### Computed gap between filled and empty levels and maximum atomic spin moment of point defects in crystals that contain hafnium

This table covers 6 point defects in crystals that contain hafnium. Their gap between filled and empty levels and maximum atomic spin moment were obtained from calculations with WC in GPAW 26.7.0. All structures had been relaxed with PBE prior to the calculations reported here.

| crystal | crystal structure | defect | gap between filled and empty levels (eV) | max. spin moment of an atom (μB) |
|---|---|---|---|---|
| HfSi2SnO8 | I-4m2 | 25% B | 0.217 | 0.14 |
| Zr3HfO8 | Pmm2 | Cu interstitial, cell of 25 atoms | 0.148 | 0.11 |
| ZrHfO4 | P-4m2 | Zr vacancy, cell of 23 atoms | 0.099 | 0.41 |
| ZrHf2MoO8 | Amm2 | O vacancy (site 4 of 6), cell of 23 atoms | 0.053 | 2.39 |
| Hf3Si3N8 | R3 | N vacancy (next to 3 Si), cell of 27 atoms | 0.000 | 0.07 |
| HfSnPb2O6 | Amm2 | 16.7% N | 0.000 | 0.27 |

The table shows no clear relation between the gap between filled and empty levels and the maximum atomic spin moment.